## Crystals of space group Pmmm that contain silver: volume per atom, lattice parameter c and density

We consider here 7 crystals of space group Pmmm that contain silver, whose volume per atom, lattice parameter c and density were computed with PBE in GPAW 26.7.0 and are listed in the table that follows. Unlike the other columns, the mean atomic mass is fixed by the formula alone and was not calculated.

```
crystal	volume per atom (Å³)	c (Å)	density (g/cm³)	mean atomic mass (u)
Ta2AgAu	17.667	5.781	15.666	167
Fe2CoAg	13.326	5.595	8.676	70
CaAlAgAs2	27.782	7.192	3.882	65
NiAg2Pd	15.415	5.592	10.257	95
KAgPdBr4	31.255	7.551	4.349	82
KAlAgF5	15.804	6.027	3.532	34
Al4NiCu2Ag	13.882	6.433	6.005	50
```

On the whole, crystals with a larger volume per atom also have a larger lattice parameter c, though the tendency is not without exceptions. Compare Ta2AgAu with Al4NiCu2Ag: the volume per atom is larger for Ta2AgAu (17.667 Å³, against 13.882 Å³), whereas the lattice parameter c is smaller (5.781 Å, against 6.433 Å).